Computed density of states near the Fermi level and Fermi velocity of crystals of two elements

For 6 crystals of two elements, the table reports the density of states near the Fermi level and Fermi velocity. These are calculated values: Elk 10.4.9 was used with PBEsol+SOC throughout. The calculations use structures that had first been relaxed with PBEsol. The column with the mean atomic mass is derived from the formula of each crystal rather than calculated.

```
crystal   structure  DOS within 0.2 eV of the Fermi level (states/eV per atom)  mean Fermi velocity (×10⁵ m/s)  mean atomic mass (u)
NaP          P4/mmm                                                      0.267                           10.92                    27
MgAg3    Cu3Au type                                                      0.286                           12.51                    87
BAs       NiAs type                                                      0.304                           11.28                    43
NaBi         P4/mmm                                                      0.321                            9.38                   116
InSe      rock salt                                                      0.482                            8.72                    97
ScCd      CsCl type                                                      1.055                            3.26                    79
```

As a general tendency, the Fermi velocity is lower where the density of states near the Fermi level is higher. Compare MgAg3 with NaP. Although MgAg3 has the higher density of states near the Fermi level (0.286 states/eV per atom, against 0.267 states/eV per atom for NaP), its Fermi velocity of 12.51 ×10⁵ m/s is higher than the 10.92 ×10⁵ m/s of NaP. The highest density of states near the Fermi level in the table belongs to ScCd, at 1.055 states/eV per atom. The lowest belongs to NaP, at 0.267 states/eV per atom.